# Results for crystals of space group Imm2 that contain nitrogen: volumes per atom

For 12 crystals of space group Imm2 that contain nitrogen, the volumes per atom were calculated with PBE using VASP, and the results are gathered in the following table. The mean atomic mass listed in the table is not a result of the calculations but follows directly from the chemical formula. As is usual for PBE, the volumes come out slightly too large, and the densities correspondingly slightly too low.

| crystal | mean atomic mass (u) | volume per atom (Å³) |
|---|---|---|
| In3SbPN | 85.20 | 25.3 |
| Al2In3Sb3N2 | 79.17 | 24.2 |
| Ga3Sb2N | 77.78 | 22.6 |
| Al2GaSb2N | 63.54 | 22.3 |
| Hf3Pb3N8 | 90.65 | 14.7 |
| Ta4Mo2SiCN4 | 84.32 | 12.5 |
| Sc2AlIn2N5 | 41.66 | 11.6 |
| ZrHfNb3CN4 | 61.65 | 11.4 |
| HfTiTaN3 | 74.89 | 10.8 |
| B5As3N2 | 30.68 | 10.4 |
| HfTiVN3 | 53.22 | 10.2 |
| Al3B4PN6 | 17.09 | 8.6 |

The largest volume per atom in the table is found for In3SbPN, namely 25.3 Å³, and the smallest for Al3B4PN6, namely 8.6 Å³. The volume per atom and the mean atomic mass broadly move together in this set, so that crystals with a larger volume per atom mostly show a higher mean atomic mass as well. The comparison between Al2In3Sb3N2 and Hf3Pb3N8 does not fit this picture. The volume per atom of Al2In3Sb3N2 is 24.2 Å³, larger than the 14.7 Å³ of Hf3Pb3N8, but the mean atomic mass of Al2In3Sb3N2 is lower, at 79.17 u compared with 90.65 u. For the 4 crystals that contain antimony, the volume per atom averages 23.6 Å³, whereas for the remaining crystals it averages 11.3 Å³.